Table: Poisson's ratio, elastic constant C13 and elastic constant C11 for crystals that contain nitrogen

Here are the calculated Poisson's ratio, elastic constant C13 and elastic constant C11 for 14 crystals that contain nitrogen, obtained with PET-OMat-S in UPET 0.3.1.

| crystal | structure | Poisson's ratio | C13 (GPa) | C11 (GPa) |
|---|---|---|---|---|
| Y2GaN3 | I4/mmm | 0.22 | 98 | 275 |
| HfTi2CN2 | P3m1 | 0.23 | 151 | 465 |
| Sc2InN3 | P-3m1 | 0.25 | 88 | 358 |
| Zr2PN | R-3m | 0.25 | 118 | 297 |
| ZrTi5N6 | P-3m1 | 0.26 | 180 | 454 |
| Ti2NbCN2 | P3m1 | 0.26 | 178 | 461 |
| ZrHfCrN3 | I4mm | 0.27 | 135 | 422 |
| ZrNbCN | P3m1 | 0.28 | 132 | 446 |
| HfNb2CN2 | P3m1 | 0.29 | 212 | 438 |
| ZrHfNbN3 | P-3m1 | 0.29 | 200 | 410 |
| ZrTiRuN3 | P3m1 | 0.31 | 204 | 455 |
| HfVN2 | R3m | 0.32 | 100 | 298 |
| TaSN | P4/nmm | 0.32 | 128 | 311 |
| Co2Cu2N | P4/mmm | 0.33 | 124 | 291 |

Of the crystals in the table, Co2Cu2N has the highest Poisson's ratio, 0.33, and Y2GaN3 the lowest Poisson's ratio, 0.22. Across these crystals, the elastic constant C13 says little about the Poisson's ratio.